Listed are 10 crystals that contain molybdenum with their elastic constant C44 and longitudinal speed of sound, as calculated with PET-OMAD-S in UPET 0.3.1. Unlike the other quantities, the mean atomic mass is taken from the formula rather than calculated.

```
crystal    structure  C44 (GPa)  mean atomic mass (u)  longitudinal speed of sound (km/s)
HfW2Mo3N6      P-3m1     258.53                    77                                 6.9
TaMo2CN2       P-6m2     195.42                    69                                 7.3
TiMoCN           R3m     193.99                    42                                 8.3
VMo4Si10      I4/mmm     162.48                    48                                 8.2
NbIr6Mo        P-6m2     160.20                   168                                 5.5
HfMoCN          P3m1     130.73                    75                                 6.5
Mo3Ge          Pm-3n      99.62                    90                                 6.2
Re6WMo         P-6m2      73.54                   175                                 4.7
TiMo2         I4/mmm      53.30                    80                                 5.7
BaWMoPbO8        I-4      23.31                    63                                 3.7
```

Of the crystals listed, TiMoCN has the highest longitudinal speed of sound (8.3 km/s) and BaWMoPbO8 the lowest longitudinal speed of sound (3.7 km/s). The elastic constant C44 broadly follows the longitudinal speed of sound: crystals whose longitudinal speed of sound is higher mostly have a higher elastic constant C44.

Although the longitudinal speed of sound of TiMoCN is higher than that of HfW2Mo3N6 (8.3 km/s against 6.9 km/s), its elastic constant C44 is lower (193.99 GPa against 258.53 GPa). Averaged over the 3 crystals that contain tungsten, the longitudinal speed of sound is 5.1 km/s, compared with 6.8 km/s for the rest.